Computed Young's modulus, mean nearest-neighbour distance, band gap and elastic constant C44 of crystals that contain chlorine

The values of Young's modulus, mean nearest-neighbour distance, band gap and elastic constant C44 shown here for 6 crystals that contain chlorine come from rev-vdW-DF2 calculations carried out in Quantum ESPRESSO 7.5.

| crystal | structure | Young's modulus (GPa) | mean nearest-neighbour distance (Å) | band gap (eV) | C44 (GPa) |
|---|---|---|---|---|---|
| PCl3 | P6_3 | 9.8 | 2.089 | 3.8 | 6 |
| SnCl4 | P-43m | 10.6 | 2.322 | 2.6 | 5 |
| CdCl2 | R-3m | 26.4 | 2.660 | 3.2 | 6 |
| AuCl | P4_2/ncm | 17.4 | 2.353 | 1.7 | 8 |
| LaTeCl | P6_3mc | 44.1 | 3.017 | 2.1 | 20 |
| HgCl | I4/mmm | 20.1 | 2.463 | 2.2 | 8 |

A larger band gap tends to go with a lower elastic constant C44, although not in every case. This does not hold for PCl3 and SnCl4. The band gap of PCl3 is larger (3.8 eV against 2.6 eV), but its elastic constant C44 of 6 GPa is higher than the 5 GPa of SnCl4. The elastic constant C44 ranges from 5 GPa for SnCl4 up to 20 GPa for LaTeCl.